## Results for crystals that contain indium: density, volume per atom and band gap

I calculated the density, volume per atom and band gap of 13 crystals that contain indium with r2SCAN, using VASP, and the values are collected below. Only the mean atomic mass is not a calculated quantity here, since it follows from the formula.

```
crystal,structure,density (g/cm³),volume per atom (Å³),mean atomic mass (u),band gap (eV)
Sc6Al3InN10,Amm2,4.67,10.77,30,0.755
AlGa2InP2N2,P2,4.70,16.39,46,0.000
GaInBP3,Imm2,4.26,18.71,48,0.646
Sc3InC,Pm-3m,4.61,18.84,52,0.000
InAgSe2,I4_1/amd,6.98,22.62,95,0.000
In3BAs2P2,Pmm2,5.14,22.88,71,0.297
InHg,R-3m,10.08,25.98,158,0.000
InBSb2,R3m,5.83,26.29,92,0.000
Al2InBiAs2,P3m1,5.32,27.47,88,0.000
In3Sb2N,P3m1,5.92,28.13,100,0.000
NaIn3P2Te2,P-4m2,4.54,31.33,86,0.739
AlInBi2,R3m,6.54,35.54,140,0.000
In2HgTe4,Ama2,6.13,36.42,134,0.540
```

Most crystals with a higher mean atomic mass also have a higher density. Compared with AlGa2InP2N2, NaIn3P2Te2 has a higher mean atomic mass (86 u against 46 u) and still a density that is lower (4.54 g/cm³ against 4.70 g/cm³). Although the atoms of NaIn3P2Te2 are heavier than those of AlGa2InP2N2, NaIn3P2Te2 has the lower density. This is because its volume per atom is larger (31.33 Å³ against 16.39 Å³). The mean density is 4.66 g/cm³ for the 4 crystals that contain phosphorus and 6.23 g/cm³ for the remaining ones. InHg has the highest density in the table (10.08 g/cm³), and GaInBP3 has the lowest density (4.26 g/cm³).